Computed outward shift of the neighbours, gap between filled and empty levels and maximum shift of a host atom for a set of selenium vacancies in crystals that contain selenium

Using PBE+D3(BJ) calculations run in GPAW 26.7.0, the outward shift of the neighbours, gap between filled and empty levels and maximum shift of a host atom were determined for 9 selenium vacancies in crystals that contain selenium. The results are shown below.

| crystal | crystal structure | defect | mean outward shift of neighbours (Å) | gap between filled and empty levels (eV) | max. shift of a host atom (Å) |
|---|---|---|---|---|---|
| GaSe | P6_3/mmc | Se vacancy, cell of 31 atoms | -0.206 | 0.26 | 0.211 |
| Ga2TeSe | P6_3mc | Se vacancy, cell of 31 atoms | -0.115 | 0.13 | 0.531 |
| Ga2In2Se3S | P3m1 | Se vacancy (site 2 of 3), cell of 31 atoms | -0.124 | 0.35 | 0.368 |
| GaIn5Se5S | P3m1 | Se vacancy (site 2 of 5), cell of 35 atoms | 0.125 | 0.74 | 0.962 |
| Bi3Te2Se | P3m1 | Se vacancy (site 2 of 2), cell of 35 atoms | -0.197 | 0.15 | 0.197 |
| Ga2In2TeSe3 | P3m1 | Se vacancy (site 2 of 3), cell of 31 atoms | 0.735 | 0.18 | 0.756 |
| Ga2SeS | P3m1 | Se vacancy (site 1 of 4), cell of 47 atoms | -0.372 | 0.57 | 0.377 |
| W4TeSe7 | P3m1 | Se vacancy (site 5 of 7), cell of 35 atoms | -0.117 | 0.55 | 0.134 |
| WMoSe4 | Pmma | Se vacancy (next to 1 Mo and 2 W), cell of 23 atoms | -0.066 | 0.46 | 0.081 |

The gap between filled and empty levels ranges from 0.13 eV for the Se vacancy in Ga2TeSe to 0.74 eV for the Se vacancy in GaIn5Se5S. Within this set, the maximum shift of a host atom of a crystal gives little indication of its gap between filled and empty levels. For the 3 crystals that contain sulfur, the gap between filled and empty levels averages 0.55 eV. The remaining entries average 0.29 eV.